Listed below are 8 point defects in crystals that contain nitrogen with their maximum atomic spin moment and maximum gap near the Fermi level, as calculated with PBE+D3 in VASP. Structural relaxation had been carried out earlier with a different method, PBEsol.

| crystal | crystal structure | defect | max. spin moment of an atom (μB) | max. gap near the Fermi level (eV) |
|---|---|---|---|---|
| Ge3N4 | P6_3/m | C-doped, cell of 28 atoms | 0.383 | 1.2 |
| Si3N4 | I-43d | Ge-doped, cell of 28 atoms | 0.288 | 2.1 |
| Si3Ge3N8 | R3 | Ge vacancy, cell of 27 atoms | 0.506 | 2.3 |
| Al5GaN6 | P31m | 20% Cd | 0.158 | 2.3 |
| Si2GeN4 | P2_1/m | C-doped, cell of 28 atoms | 0.363 | 2.6 |
| Si5GeN8 | I-4 | Si vacancy (site 1 of 2), cell of 27 atoms | 0.480 | 3.0 |
| BN | wurtzite | Hg-doped, cell of 36 atoms | 0.153 | 4.2 |
| Si2N2O | Cmc2_1 | Si vacancy, cell of 29 atoms | 0.606 | 4.2 |

Between the maximum gap near the Fermi level and the maximum atomic spin moment, the table revealed no consistent tendency. For the 4 crystals that contain germanium, the mean maximum gap near the Fermi level came to 2.3 eV. The remaining crystals averaged 3.2 eV.